Listed below are 13 point defects in crystals that contain oxygen with their maximum gap near the Fermi level and maximum atomic spin moment, calculated in CP2K at the LDA level. All calculations start from structures relaxed earlier with r2SCAN.

```
crystal	crystal structure	defect	max. gap near the Fermi level (eV)	max. spin moment of an atom (μB)
ZnMoO4	P2/c	Cu-doped, cell of 24 atoms	0.80	0.609
KLaTi2O6	P4/mmm	4.17% N	1.04	0.671
GeO2	P3_121	Ni-doped, cell of 27 atoms	1.35	1.909
MgZrTiO5	Amm2	10% N	1.58	0.801
K2BrClO6	R3m	Cl vacancy, cell of 69 atoms	1.96	0.376
VSO5	P4/n	O vacancy (1-fold site), cell of 27 atoms	1.96	2.163
Zn2PHO5	P-1	12.5% Sb	2.10	0.827
TiZnO3	R-3	Ag-doped, cell of 40 atoms	2.10	0.387
Zn2AlGa3O8	R-3m	Zn-on-Ga antisite, cell of 28 atoms	2.30	0.147
ScAlO3	R3c	25% Pb	2.37	0.406
La3ScO6	Amm2	16.7% F	3.07	0.335
Sc3InO6	Cm	11.1% Zn	3.26	0.217
K2CO3	C2/c	8.33% B	3.63	0.334
```

- The maximum gap near the Fermi level is largest for K2CO3 with 8.33% B, at 3.63 eV, and smallest for Cu-doped ZnMoO4, at 0.80 eV.
- Ordering the crystals by maximum atomic spin moment shows that the maximum gap near the Fermi level is generally smaller where the maximum atomic spin moment is larger.
- The O vacancy in VSO5 and Cu-doped ZnMoO4 depart from this tendency. The maximum atomic spin moment of the O vacancy in VSO5 is larger (2.163 μB against 0.609 μB), but its maximum gap near the Fermi level is larger (1.96 eV against 0.80 eV).
- A mean maximum gap near the Fermi level of 2.90 eV is found for the 3 crystals that contain scandium, compared with 1.88 eV for the rest.